## Table of mean nearest-neighbour distance and surface energy for films with (110) faces

We calculate the mean nearest-neighbour distance and surface energy of 19 films with (110) faces with SevenNet-0, using SevenNet, and collect the results in the table below.

| crystal | crystal structure | film | mean nearest-neighbour distance (Å) | surface energy (J/m²) |
|---|---|---|---|---|
| GaAgSe2(110) | I-42d | 6.3 Å | 2.444 | 0.254 |
| TiSnS4(110) | Imma | 7.6 Å | 2.411 | 0.260 |
| SrCaPBr(110) | P4/mmm | 9.2 Å | 2.968 | 0.298 |
| NbBiO4(110) | Cmc2_1 | 3.8 Å | 1.986 | 0.344 |
| Zn2CdS3(110) | Cmc2_1 | 5.8 Å | 2.333 | 0.400 |
| ZnGeP2(110) | I-42d | 5.8 Å | 2.329 | 0.609 |
| ScInN2(110) | P4/mmm | 9.1 Å | 2.219 | 0.769 |
| In2Ge2O7(110) | C2/m | 5.3 Å | 1.844 | 0.790 |
| IrO2(110) | rutile | 12.8 Å | 1.967 | 0.929 |
| MnPd(110) | CsCl type | 8.7 Å | 2.654 | 1.097 |
| TiO2(110) | I4_1/amd | 6.7 Å | 1.859 | 1.192 |
| Al2O3(110) | C2/m | 5.7 Å | 1.777 | 1.380 |
| Fe2PdPt(110) | Pmmm | 6.5 Å | 2.596 | 1.458 |
| HfNbC2(110) | P4/mmm | 6.9 Å | 2.238 | 1.751 |
| CoNiPt2(110) | Pmmm | 6.4 Å | 2.599 | 1.853 |
| FeCoNi(110) | I4mm | 6.9 Å | 2.430 | 1.901 |
| Fe3Co2Pt(110) | P4/mmm | 7.8 Å | 2.435 | 1.903 |
| Al2CoRh(110) | P4/mmm | 8.3 Å | 2.461 | 1.979 |
| TaNbTc2(110) | Heusler | 6.8 Å | 2.668 | 2.259 |

Across the table, mean nearest-neighbour distance and surface energy vary without a clear pattern between them. At the top of the range for surface energy stands TaNbTc2(110) with 2.259 J/m². At the bottom stands GaAgSe2(110) with 0.254 J/m². For the 4 crystals that contain cobalt, the mean surface energy is 1.909 J/m². For all others it is 0.919 J/m².